## Calculated transverse speed of sound and lattice parameter c for crystals of space group P31m

The table below lists the transverse speed of sound and lattice parameter c of 12 crystals of space group P31m. All values were calculated with PBE in the unnamed plane-wave code.

```
crystal        transverse speed of sound (km/s)  c (Å)
Zn3Hg3TeSe3S2                              1.69  6.948
Cd6Te2SeS3                                 1.70  7.178
Cd6TeSe2S3                                 1.74  7.087
In6Sb2AsP3                                 2.17  7.231
Mg3Zn3TeSe3S2                              2.27  6.747
Zn6Te2SeS3                                 2.35  6.661
MgZn3Cd2O6                                 2.42  5.474
Al5GaSb6                                   2.57  7.224
Al5GaAs6                                   3.18  6.648
Al5GaP6                                    4.22  6.386
Al5InN6                                    5.12  5.148
Al5GaN6                                    5.64  5.063
```

Al5GaN6 has the highest transverse speed of sound in the table (5.64 km/s), while the lowest transverse speed of sound belongs to Zn3Hg3TeSe3S2 (1.69 km/s). The lattice parameter c and the transverse speed of sound tend to move in opposite directions, so a larger lattice parameter c usually comes with a lower transverse speed of sound.

In6Sb2AsP3 and Zn3Hg3TeSe3S2 go against this tendency. In6Sb2AsP3 has the larger lattice parameter c of the two (7.231 Å against 6.948 Å), but its transverse speed of sound (2.17 km/s) is higher than that of Zn3Hg3TeSe3S2 (1.69 km/s). The mean transverse speed of sound is 4.15 km/s for the 5 crystals that contain aluminium and 2.05 km/s for the others.